# How crystals that contain lithium compare in net spin moment per atom and band gap

What follows are the calculated net spin moment per atom and band gap of 10 crystals that contain lithium. The method was WC, and the program was GPAW. A separate method, PBE, was used to relax the structures first. No calculation was needed for the mean atomic mass. The chemical formula fixes it.

```
crystal   structure  net moment per atom (μB)  band gap (eV)  mean atomic mass (u)
LiMoP2O8         P3                      0.08            0.0                    24
LiCo6N4       P-6m2                      0.25            0.0                    38
LiCo6Bi4      P-6m2                      0.38            0.0                   109
LiCo6B4       P-6m2                      0.11            0.0                    37
LiMnFeO4       Imma                      0.81            0.0                    26
LiMnAsO4       Pnma                      0.71            0.5                    29
LiMnF3         R-3c                      1.00            1.5                    24
LiMnF3         Pccn                      1.00            2.0                    24
LiMnF3       P6_322                      1.00            2.0                    24
LiMnF3          R-3                      1.00            2.2                    24
```

Crystals that contain manganese number 6 here. They have a mean net spin moment per atom of 0.92 μB, while the others have one of 0.21 μB. Look down the table, and a pattern appears. A larger net spin moment per atom generally goes with a larger band gap. The tendency does not hold for LiMnFeO4 and LiMnAsO4. Of the two, LiMnFeO4 has the larger net spin moment per atom, at 0.81 μB compared with 0.71 μB. But its band gap of 0.0 eV is smaller than the 0.5 eV of LiMnAsO4.